## Data set of maximum zone-centre phonon frequency without LO shift, mean nearest-neighbour distance, band gap and effective electron mass for crystals that contain aluminium

The table below contains 12 crystals that contain aluminium. For each of them it gives the maximum zone-centre phonon frequency without LO shift, mean nearest-neighbour distance, band gap and effective electron mass, which were calculated with LDA using CP2K.

| crystal | structure | max. phonon at Γ, no LO shift (cm⁻¹) | mean nearest-neighbour distance (Å) | band gap (eV) | electron mass (mₑ) |
|---|---|---|---|---|---|
| AlPN2 | C2/m | 980 | 1.700 | 1.123 | 0.568 |
| Al4C3 | R-3m | 880 | 1.941 | 1.404 | 0.341 |
| CdAl2O4 | spinel | 788 | 1.949 | 2.841 | 0.313 |
| Sc2AlInN4 | P2/m | 697 | 2.159 | 1.319 | 0.481 |
| Al2GaB2As5 | Imm2 | 618 | 2.265 | 0.298 | 0.364 |
| Al4AsP3 | R3m | 463 | 2.359 | 1.236 | 0.315 |
| Al2GaIn3P6 | P3m1 | 455 | 2.409 | 0.752 | 0.125 |
| AlP | zinc blende | 444 | 2.351 | 1.458 | 0.308 |
| Al2Ga2SbP3 | Pm | 441 | 2.379 | 0.486 | 0.254 |
| Al4SbAsP2 | P-42m | 405 | 2.419 | 0.550 | 0.216 |
| Al4SbAs3 | R3m | 383 | 2.460 | 0.735 | 0.349 |
| Al2Ga2SbAs3 | Pm | 368 | 2.459 | 0.663 | 0.083 |

In most cases, a crystal whose mean nearest-neighbour distance is larger has a maximum zone-centre phonon frequency without LO shift that is lower, although there are exceptions. Not every pair follows the trend. Al4AsP3, whose mean nearest-neighbour distance is larger than that of AlP (2.359 Å versus 2.351 Å), has a maximum zone-centre phonon frequency without LO shift of 463 cm⁻¹, which is higher than the 444 cm⁻¹ found for AlP. If the table is split into the 4 crystals that contain antimony and the rest, the mean maximum zone-centre phonon frequency without LO shift is 399 cm⁻¹ for the first group and 666 cm⁻¹ for the second. Of all crystals in the table, AlPN2 has the highest maximum zone-centre phonon frequency without LO shift (980 cm⁻¹) and Al2Ga2SbAs3 the lowest (368 cm⁻¹).